We have now completed PBE calculations in the unnamed code for 9 crystals that contain germanium, and the table below gives the resulting minimum optical phonon frequency, elastic constant C12 and maximum zone-centre phonon frequency without LO shift for each of them.

| crystal | min. optical phonon at Γ (cm⁻¹) | C12 (GPa) | max. phonon at Γ, no LO shift (cm⁻¹) |
|---|---|---|---|
| GePb2 (I-4m2) | 13.33 | 24.58 | 166.20 |
| Si9Ge (I-4m2) | 93.45 | 28.50 | 495.45 |
| Si3Ge3Sn2 (P3m1) | 39.60 | 38.55 | 402.62 |
| SiGe2 (fluorite) | 127.13 | 56.76 | 215.31 |
| GeSn2N4 (I-42d) | 84.17 | 88.04 | 743.58 |
| Si5GeC6 (P3m1) | 116.24 | 101.90 | 906.75 |
| MoSiGe (I4mm) | 192.21 | 111.08 | 349.35 |
| Ge2B13 (R-3m) | −225.13 | 116.89 | 928.87 |
| GeSnC6 (P-42m) | 205.45 | 131.18 | 965.41 |

As the elastic constant C12 becomes higher, the maximum zone-centre phonon frequency without LO shift generally becomes higher as well, though a few crystals may depart from this pattern. This tendency does not hold everywhere. SiGe2 has a higher elastic constant C12 than Si9Ge (56.76 GPa against 28.50 GPa), yet its maximum zone-centre phonon frequency without LO shift of 215.31 cm⁻¹ is lower than the 495.45 cm⁻¹ of Si9Ge.

The comparison of MoSiGe with GeSn2N4 also runs against the trend, since MoSiGe reaches a higher elastic constant C12 (111.08 GPa versus 88.04 GPa) but its maximum zone-centre phonon frequency without LO shift (349.35 cm⁻¹) is lower than that of GeSn2N4 (743.58 cm⁻¹). The highest elastic constant C12 in the table belongs to GeSnC6 (131.18 GPa), and the lowest to GePb2 (24.58 GPa). This table reports the computed phonon frequencies, with imaginary frequencies given as negative numbers. Any such value indicates that the structure is not stable in its present form.